# Crystals that contain tantalum: calculated band gaps

Calculated values of band gaps are reported here for 15 crystals that contain tantalum. They were obtained with the unnamed plane-wave code at the HSEsol level. Structural relaxation had been carried out with PBEsol before the present calculations. The mean atomic mass requires no calculation, being determined by the composition of each crystal.

```
crystal    structure  band gap (eV)  mean atomic mass (u)
Ca3TaO4        Pm-3m            0.0                 45.65
Ta3VO10           Pm            2.9                 53.84
TaVS5           P2/m            0.0                 56.03
TaRuO4        Pmn2_1            0.0                 57.67
LaTaO4        Cmc2_1            4.9                 63.98
Ta3VS10           Pm            1.3                 65.31
LaTa2AgO7      I-4m2            2.6                 65.52
Ba4Ta2O9      P6_3/m            5.6                 70.35
TaWO4         Pmn2_1            0.0                 71.46
TaIrO4        Pmn2_1            0.0                 72.86
ScTaPb2O6       Amm2            3.8                 73.63
TaNbN2          Imm2            0.9                 75.47
TaCu3Se4       P-43m            2.5                 85.93
TaNb7         I4/mmm            0.0                103.91
TaNbSb2         Imm2            0.0                129.34
```

TaIrO4 (72.86 u) and ScTaPb2O6 (73.63 u) differ little in mean atomic mass. Their band gaps, 0.0 eV and 3.8 eV, are however clearly distinct. The data do not reveal any clear connection between the mean atomic mass and the band gap.